### Density, mean nearest-neighbour distance and formation energy in crystals that contain zirconium

For 15 crystals that contain zirconium I give here the density, mean nearest-neighbour distance and formation energy. The values come from my own calculations with PBE, run in VASP 6.6.1.

\begin{tabular}{lrrrr}
\hline
crystal & structure & density (g/cm³) & mean nearest-neighbour distance (Å) & formation energy (eV/atom) \\
\hline
ZrHfO4 & R-3m & 8.4 & 2.20 & -3.434 \\
ZrHfTiSiO8 & Pmm2 & 3.7 & 1.85 & -3.058 \\
ZrHfTa2O8 & P-4m2 & 9.5 & 2.06 & -2.868 \\
ZrZnB2O6 & R-3 & 4.4 & 1.54 & -2.506 \\
ZrSnO4 & P2/c & 5.2 & 2.07 & -2.505 \\
ZrSnO4 & P-4m2 & 6.4 & 2.06 & -2.453 \\
ZrN & P6\_3/mmc & 6.1 & 2.18 & -1.609 \\
ZrHf2Nb2N5 & I4mm & 10.2 & 2.23 & -1.471 \\
Zr2HfNbS8 & C222 & 4.3 & 2.50 & -1.265 \\
ZrHf3Se8 & Immm & 6.6 & 2.63 & -1.192 \\
ZrHfRuN3 & P-3m1 & 10.2 & 2.20 & -0.995 \\
ZrSiS4 & Cmmm & 3.4 & 2.37 & -0.840 \\
ZrVC2 & P4/mmm & 6.2 & 2.21 & -0.497 \\
ZrIn2S2N2 & P-6m2 & 5.4 & 2.43 & -0.369 \\
ZrVMn & Imma & 7.1 & 2.66 & -0.193 \\
\hline
\end{tabular}

I find the largest mean nearest-neighbour distance for ZrVMn and the smallest for ZrZnB2O6, at 2.66 Å and 1.54 Å respectively. Where one crystal has a larger mean nearest-neighbour distance than another, its formation energy is usually higher too. ZrHfO4 has a larger mean nearest-neighbour distance than ZrSnO4 (P-4m2) (2.20 Å against 2.06 Å), yet its formation energy is lower: -3.434 eV/atom against -2.453 eV/atom.